Listed are 9 crystals of space group R-3m that contain sulfur with their formation energy and mean nearest-neighbour distance, as calculated by rev-vdW-DF2 in VASP. The mean atomic mass follows directly from the formula of each crystal and is not a calculated result.

```
crystal,formation energy (eV/atom),mean atomic mass (u),mean nearest-neighbour distance (Å)
GeBi2Te2S2,-0.09,116,2.8961
Pb4As2Te2S5,-0.43,107,2.8910
GeAs2Te2S2,-0.07,77,2.7543
InBi3S6,-0.51,93,2.7391
MnBi2S4,-0.48,86,2.6752
Sn2SeS3,-0.48,69,2.6182
Zr3HfS8,-1.71,59,2.5522
ZrHf3S8,-1.72,74,2.5447
Nb2CS2,-1.05,52,2.3381
```

- The largest mean nearest-neighbour distance in the table is found for GeBi2Te2S2 (2.8961 Å), the smallest for Nb2CS2 (2.3381 Å).
- A larger mean nearest-neighbour distance mostly goes with a higher mean atomic mass.
- The tendency does not hold for GeAs2Te2S2 compared with InBi3S6. With mean nearest-neighbour distance values of 2.7543 Å and 2.7391 Å, their mean atomic masses are 77 u and 93 u, so the mean atomic mass of GeAs2Te2S2 is lower.